Results for crystals of space group P6_3mc (band gaps)

What follows are calculated band gaps for 9 crystals of space group P6_3mc. I did the calculations in VASP 6.6.1 at the optB88-vdW level. Before these calculations I had relaxed the crystal structures with PBE. The column with the mean atomic mass is taken from the formula, not from the calculations.

```
crystal  band gap (eV)  mean atomic mass (u)
LuAuGe            0.00                 148.2
ZrSiC2            0.89                  35.8
HfSiC2            1.06                  57.6
NbSiC2            0.00                  36.3
TiSiC2            1.21                  25.0
AlGa2N3           2.36                  34.7
AlIn2N3           0.41                  49.8
SiC               2.38                  20.0
ZrTaAlC           0.00                  77.8
```

Where the band gap is larger, the mean atomic mass is mostly lower. HfSiC2 and NbSiC2 don't fit the trend. Although HfSiC2 has the larger band gap (1.06 eV versus 0.00 eV), its mean atomic mass is higher: 57.6 u against 36.3 u.